**Table of formation energy and maximum atomic spin moment: crystals of four elements**

The formation energy and maximum atomic spin moment of 9 crystals of four elements were computed in VASP 6.6.1 at the PBEsol level and are listed here. Whether every one of these crystals can be made is not settled by such calculations. Some are known only on paper.

| crystal | formation energy (eV/atom) | max. spin moment of an atom (μB) |
|---|---|---|
| TiMnCo4Pb2 (P4/nmm) | 0.09 | 3.3 |
| FeCo2Mo3B3 (Amm2) | -0.43 | 1.3 |
| Fe5Co2NiPt2 (P4/mmm) | -0.06 | 2.7 |
| Mn2FeNi4Pt (Pmm2) | -0.08 | 3.1 |
| FeCu2WSb2 (P4mm) | 0.36 | 1.7 |
| GaFe2AgTe4 (Aem2) | 0.10 | 2.8 |
| MnCoNi5Au (Pmmm) | 0.03 | 3.0 |
| FeNiW2O8 (P2) | -1.78 | 3.7 |
| Mn2ReSnC (P4/mmm) | 0.06 | 1.4 |

The maximum atomic spin moment ranges from 1.3 μB for FeCo2Mo3B3 to 3.7 μB for FeNiW2O8. Sorting by the formation energy leaves the maximum atomic spin moment without a clear pattern. Averaged over the 4 crystals that contain nickel, the maximum atomic spin moment is 3.1 μB, against 2.1 μB for the rest.